We ran SCAN calculations in VASP on 9 crystals with the fcc structure and collected their Drude plasma energy, lattice parameter a and product of resistivity and mean free path in the table below.

<table>
<tr><th>crystal</th><th>Drude plasma energy (eV)</th><th>a (Å)</th><th>resistivity × mean free path (×10⁻¹⁶ Ω m²)</th></tr>
<tr><td>Ca</td><td>4.5</td><td>5.5488</td><td>12.940</td></tr>
<tr><td>Ag</td><td>9.4</td><td>4.0771</td><td>8.411</td></tr>
<tr><td>Au</td><td>9.1</td><td>4.0881</td><td>8.388</td></tr>
<tr><td>Pb</td><td>9.4</td><td>4.9803</td><td>8.231</td></tr>
<tr><td>Al</td><td>12.5</td><td>4.0045</td><td>5.031</td></tr>
<tr><td>Pd</td><td>7.4</td><td>3.8937</td><td>4.383</td></tr>
<tr><td>Ru</td><td>11.0</td><td>3.7475</td><td>3.494</td></tr>
<tr><td>Pt</td><td>9.3</td><td>3.8963</td><td>3.454</td></tr>
<tr><td>Rh</td><td>10.4</td><td>3.7784</td><td>3.260</td></tr>
</table>

- No crystal in the table has a product of resistivity and mean free path above that of Ca (12.940 ×10⁻¹⁶ Ω m²) or below that of Rh (3.260 ×10⁻¹⁶ Ω m²).
- If you sort by lattice parameter a, you will see the product of resistivity and mean free path climb along with it for most of the crystals, though not for every one.
- For Pb and Ag the rule breaks down. The lattice parameter a is 4.9803 Å for Pb and 4.0771 Å for Ag, while the product of resistivity and mean free path is 8.231 ×10⁻¹⁶ Ω m² for Pb and 8.411 ×10⁻¹⁶ Ω m² for Ag, so the product of resistivity and mean free path of Pb is smaller.